For 11 films with (010) faces that contain nitrogen, the ionisation energy, surface energy and minimum direct gap are given in the following table. The values were obtained from calculations with PBEsol in Quantum ESPRESSO 7.5.

| crystal | crystal structure | film | ionisation energy (eV) | surface energy (J/m²) | minimum direct gap (eV) |
|---|---|---|---|---|---|
| GaAlN2(010) | Pmc2_1 | 16.3 Å | 5.90 | 1.837 | 2.47 |
| Al2GaN3(010) | Imm2 | 9.4 Å | 5.70 | 2.429 | 2.44 |
| SiGeN2O(010) | Cc | 5.6 Å | 6.40 | 1.896 | 2.13 |
| AlBN2(010) | Cm | 6.7 Å | 4.92 | 2.178 | 2.06 |
| Ga3AlN4(010) | Cm | 7.9 Å | 5.82 | 2.009 | 1.96 |
| ZnGeN2(010) | P2_1/c | 12.7 Å | 5.88 | 1.413 | 1.54 |
| Sc3In2N5(010) | Immm | 4.5 Å | 4.02 | 1.075 | 1.44 |
| AlGaInN3(010) | Cm | 6.5 Å | 5.55 | 1.817 | 1.41 |
| Sc2GaN3(010) | Immm | 4.5 Å | 4.01 | 0.999 | 1.39 |
| Ga3InN4(010) | Cm | 6.5 Å | 5.69 | 1.598 | 1.29 |
| Ta3N5(010) | Cmcm | 10.2 Å | 6.18 | 1.629 | 1.28 |

The lowest surface energy in this set, 0.999 J/m², belongs to Sc2GaN3(010), and the highest surface energy, 2.429 J/m², belongs to Al2GaN3(010). When the crystals are compared in pairs, the one with the higher surface energy usually also has the larger minimum direct gap.

The trend does not hold everywhere. Compared with GaAlN2(010), AlBN2(010) has a higher surface energy (2.178 J/m² against 1.837 J/m²), but its minimum direct gap is smaller (2.06 eV against 2.47 eV). For the 5 crystals that contain aluminium, the surface energy averages 2.054 J/m². The remaining crystals average 1.435 J/m².